# Results for crystals of space group R-3: elastic constant C44, volume per atom and transverse speed of sound

For each of 8 crystals of space group R-3, the table lists the elastic constant C44, volume per atom and transverse speed of sound. These are computed values, obtained with PET-OMat-S as implemented in UPET.

```
crystal    C44 (GPa)  volume per atom (Å³)  transverse speed of sound (km/s)
TaW6           129.1                 16.41                               2.6
Li3CoF6         31.3                 10.25                               2.7
La3Ni2           7.0                 25.53                               1.0
ScGaB2O6        77.5                  9.60                               4.8
NiWF6           32.6                 14.27                               2.0
Co6Ir           78.8                 11.48                               2.9
Sc2AlFeO6       70.3                 10.71                               4.5
Li2MoGeO6      111.6                  9.77                               4.7
```

As a rule, the transverse speed of sound is lower where the volume per atom is larger, though the rule is not strict. Compare TaW6 with NiWF6. The volume per atom of TaW6 is larger (16.41 Å³ against 14.27 Å³), while its transverse speed of sound is higher (2.6 km/s against 2.0 km/s), contrary to the tendency. If we separate the 3 crystals that contain oxygen from the rest, their mean volume per atom is 10.03 Å³, against 15.59 Å³ for the rest. No crystal in the table exceeds the volume per atom of La3Ni2, which is 25.53 Å³, and none falls below that of ScGaB2O6, which is 9.60 Å³.